**Calculated values for crystals that contain oxygen: band gaps**

Collected below are the band gaps of 17 crystals that contain oxygen, obtained from PBE+rVV10L calculations carried out with VASP 6.6.1. Before these calculations, all structures were relaxed with PBE. Unlike the other columns, the mean atomic mass requires no calculation, since it is fixed by the formula.

| crystal | structure | band gap (eV) | mean atomic mass (u) |
|---|---|---|---|
| Rb3CuO2 | R-3c | 1.361 | 58.66 |
| TiO2 | Pnma | 2.908 | 26.62 |
| Si3SnO8 | Fmm2 | 3.269 | 27.58 |
| YFeNi4O8 | F-43m | 0.000 | 36.25 |
| Sr2NbAuO6 | Fm-3m | 0.000 | 56.11 |
| V2O3 | R-3m | 0.000 | 29.98 |
| Cr2MoO9 | Cmmm | 0.000 | 28.66 |
| Ti2O3 | R-3c | 0.000 | 28.75 |
| SrSnO3 | P4/mbm | 1.436 | 50.87 |
| SrCaHf2O6 | Pmm2 | 3.692 | 58.07 |
| GaCoAgO3 | Pmn2_1 | 0.000 | 47.42 |
| MgGeO3 | R-3 | 3.588 | 28.99 |
| SrSnO3 | I4/mcm | 1.583 | 50.87 |
| ScGaO3 | R3c | 3.577 | 32.54 |
| ZnPd3O4 | Pm-3n | 0.000 | 56.08 |
| NaLaZr2O6 | I-42m | 3.660 | 44.03 |
| SnO2 | Pbcn | 0.883 | 50.24 |

No clear relation between mean atomic mass and band gap emerges from this table. The crystals Rb3CuO2 and SrCaHf2O6 have nearly the same mean atomic mass (58.66 u and 58.07 u), yet they differ clearly in band gap, with 1.361 eV and 3.692 eV.